**Computed formation energy and net spin moment per atom for a set of crystals of space group P3m1**

Using VASP with PBE+U, I calculated the formation energy and net spin moment per atom of 6 crystals of space group P3m1, and these are the values.

```
crystal      formation energy (eV/atom)  net moment per atom (μB)
Ca2GdAu14Sb                      -0.419                     0.413
Ca4EuZn5Ge5                      -0.504                     0.484
Zn7NiPb2O10                      -1.510                     0.100
Ba2CoRuO6                        -2.191                     0.358
Sr6Cr5PtO18                      -2.466                     0.059
Mg7Mn5O12                        -2.594                     0.208
```

The highest formation energy I found is that of Ca2GdAu14Sb (-0.419 eV/atom). The lowest formation energy is that of Mg7Mn5O12 (-2.594 eV/atom). The net spin moment per atom and the formation energy tend to go together: a larger net spin moment per atom mostly comes with a higher formation energy. An exception to this tendency: Ca4EuZn5Ge5 has a net spin moment per atom of 0.484 μB, above the 0.413 μB of Ca2GdAu14Sb, but its formation energy (-0.504 eV/atom) is lower than that of Ca2GdAu14Sb (-0.419 eV/atom).